Here we collect minimum optical phonon frequency and basal-plane thermal expansion coefficient at 300 K of 12 crystals that contain aluminium, each value calculated with PBEsol using VASP.

\begin{tabular}{lrrr}
\hline
crystal & structure & min. optical phonon at Γ (cm⁻¹) & basal-plane thermal expansion coefficient at 300 K (×10⁻⁶/K) \\
\hline
AlSb & wurtzite & 44.31 & 3.3 \\
Al3Sb2P & P3m1 & 44.26 & 3.9 \\
Al2GaSb2P & P3m1 & 41.85 & 4.5 \\
AlGa3Sb4 & R3m & 38.16 & 6.0 \\
TaAl2 & P6/mmm & 111.04 & 6.1 \\
TiAlRhRu & P4mm & 155.64 & 7.0 \\
AlRu & NiAs type & 90.34 & 9.3 \\
LaAlSi & I4\_1md & 111.05 & 10.4 \\
Al3Ni2 & P-3m1 & 202.37 & 10.6 \\
Al3Cu2 & P-3m1 & 124.29 & 16.4 \\
Al3Rh & P-6m2 & 104.19 & 16.7 \\
Li3Al2 & R-3m & 210.10 & 20.8 \\
\hline
\end{tabular}

Among these crystals, Li3Al2 shows the largest basal-plane thermal expansion coefficient at 300 K (20.8 ×10⁻⁶/K), while AlSb shows the smallest (3.3 ×10⁻⁶/K). The basal-plane thermal expansion coefficient at 300 K and the minimum optical phonon frequency tend to rise together here: a larger basal-plane thermal expansion coefficient at 300 K usually comes with a higher minimum optical phonon frequency. Al3Rh and TiAlRhRu do not fit the tendency. With the larger basal-plane thermal expansion coefficient at 300 K (16.7 ×10⁻⁶/K against 7.0 ×10⁻⁶/K), Al3Rh still has the lower minimum optical phonon frequency (104.19 cm⁻¹ against 155.64 cm⁻¹). Averaged over the 4 crystals that contain antimony, the basal-plane thermal expansion coefficient at 300 K is 4.4 ×10⁻⁶/K, against 12.2 ×10⁻⁶/K for the rest. AlGa3Sb4 and TaAl2 have nearly the same basal-plane thermal expansion coefficient at 300 K (6.0 ×10⁻⁶/K and 6.1 ×10⁻⁶/K), but their minimum optical phonon frequency differs clearly: 38.16 cm⁻¹ against 111.04 cm⁻¹.